**Films with (010) faces, density of states near the Fermi level and work function**

Calculated values of the density of states near the Fermi level and work function follow for 11 films with (010) faces. The method is r2SCAN, and the program is VASP. The structures used here are those relaxed with PBEsol.

```
crystal,crystal structure,film,DOS within 0.2 eV of the Fermi level (states/eV per atom),work function (eV)
HfTiNb2C4(010),C2/m,7.9 Å,0.3,3.68
InPt4Sb(010),C2/m,5.9 Å,0.6,4.83
TiSiGe(010),P2_1/c,4.9 Å,0.6,3.94
CoNiB2(010),Amm2,5.7 Å,0.6,4.96
HfTiW2O8(010),Cmmm,6.9 Å,0.5,5.21
NbSb2(010),C2/m,3.6 Å,0.6,4.64
TaAl2Pt(010),Pmc2_1,17.0 Å,0.6,4.12
PdPtSi2(010),P2_1/m,3.6 Å,0.6,5.10
ZrHfTiN3(010),Imm2,8.9 Å,0.4,2.15
ZrTaN2(010),C2/m,6.1 Å,0.4,3.82
ZrTiSi2(010),P2_1/m,5.5 Å,0.5,3.89
```

The work function and the density of states near the Fermi level tend to rise together. Compare HfTiW2O8(010) with TiSiGe(010): the work function is 5.21 eV and 3.94 eV, so HfTiW2O8(010) has the larger work function. The density of states near the Fermi level of HfTiW2O8(010) (0.5 states/eV per atom) is nevertheless lower than that of TiSiGe(010) (0.6 states/eV per atom). The work function ranges from 2.15 eV for ZrHfTiN3(010) to 5.21 eV for HfTiW2O8(010).